Crystals of three elements: bulk modulus, shear modulus and density

Below are 9 crystals of three elements. For each one, the table gives bulk modulus, shear modulus and density. The values come from SevenNet-l3i5 calculations in SevenNet 0.13.0.

| crystal | structure | bulk modulus (GPa) | shear modulus (GPa) | density (g/cm³) |
|---|---|---|---|---|
| NiCuSn2 | Pmma | 92.8 | 18.92 | 8.222 |
| IrSnO4 | Cmmm | 210.6 | 81.49 | 8.721 |
| Sn4Se5S3 | Cm | 29.8 | 15.09 | 4.947 |
| Ta5WN6 | P-31m | 340.2 | 149.86 | 15.007 |
| Li2Sn2O5 | Ccc2 | 46.4 | 19.27 | 3.873 |
| NbMoB4 | P6/mmm | 292.1 | 89.93 | 7.060 |
| Sn4TeSe3 | Cmmm | 45.1 | 21.89 | 6.023 |
| AuPd2Pt12 | C2/m | 231.0 | 57.16 | 19.257 |
| Mg4ZnO5 | R-3m | 145.1 | 85.68 | 4.131 |

Sort the crystals by density. The bulk modulus then mostly rises along the list. So a higher density tends to go with a higher bulk modulus. Compare IrSnO4 with NbMoB4. IrSnO4 has the higher density: 8.721 g/cm³ against 7.060 g/cm³. Its bulk modulus is lower, though: 210.6 GPa against 292.1 GPa. The same happens with Sn4Se5S3 and Li2Sn2O5. Here Sn4Se5S3 has a higher density of 4.947 g/cm³, while Li2Sn2O5 has 3.873 g/cm³. Still, the bulk modulus of Sn4Se5S3 is lower: 29.8 GPa, compared with 46.4 GPa for Li2Sn2O5. The density ranges from 3.873 g/cm³ for Li2Sn2O5 to 19.257 g/cm³ for AuPd2Pt12. Split the table in two. The 5 crystals that contain tin have a mean density of 6.357 g/cm³. The rest have a mean of 11.364 g/cm³.